## Crystals that contain oxygen: band gap, volume per atom, maximum zone-centre phonon frequency without LO shift and minimum optical phonon frequency

This table holds band gap, volume per atom, maximum zone-centre phonon frequency without LO shift and minimum optical phonon frequency of 11 crystals that contain oxygen. None of it is measured. I calculated everything with PBE in Quantum ESPRESSO.

```
crystal           structure  band gap (eV)  volume per atom (Å³)  max. phonon at Γ, no LO shift (cm⁻¹)  min. optical phonon at Γ (cm⁻¹)
SiO2               I4_1/amd            5.8                 8.840                                 894.8                            332.3
Sc2TiSiO7                Cm            4.0                12.568                                 970.2                            142.2
Ba2CaWO6               I4/m            2.9                15.147                                 790.1                             21.6
Ba2MgWO6              Fm-3m            2.9                13.740                                 779.5                            113.7
YAuO2              P6_3/mmc            2.8                16.855                                 657.1                             31.1
TiO2                   Pbcn            2.6                10.487                                 787.9                            130.2
SnSiO4             I4_1/amd            2.0                10.994                                 952.1                            133.5
MgHfO3     cubic perovskite            0.8                13.491                                 636.8                           −253.2
BaPbO2               P4/mmm            0.8                20.017                                 263.9                           −235.8
SnO2               P4_2/mnm            0.7                12.586                                 705.8                            108.8
AgHgO                P4/mmm            0.0                18.793                                 458.9                            −45.6
```

The volume per atom and the minimum optical phonon frequency tend to move in opposite directions here. One exception: YAuO2 has a larger volume per atom than MgHfO3, 16.855 Å³ against 13.491 Å³, but its minimum optical phonon frequency is higher, 31.1 cm⁻¹ against −253.2 cm⁻¹. I also find Sc2TiSiO7 and TiO2 out of line. With 12.568 Å³ for Sc2TiSiO7 and 10.487 Å³ for TiO2, Sc2TiSiO7 has the larger volume per atom. Its minimum optical phonon frequency, 142.2 cm⁻¹, is still higher than that of TiO2, 130.2 cm⁻¹. BaPbO2 has the largest volume per atom in the table, 20.017 Å³. SiO2 has the smallest, 8.840 Å³. For Ba2MgWO6 and MgHfO3 the volume per atom is almost equal (13.740 Å³, 13.491 Å³). Their minimum optical phonon frequencies differ clearly, 113.7 cm⁻¹ and −253.2 cm⁻¹. Measured band gaps are usually larger than those from PBE. Negative values in the table stand for imaginary frequencies. Where one appears, I take the structure to be unstable in this form.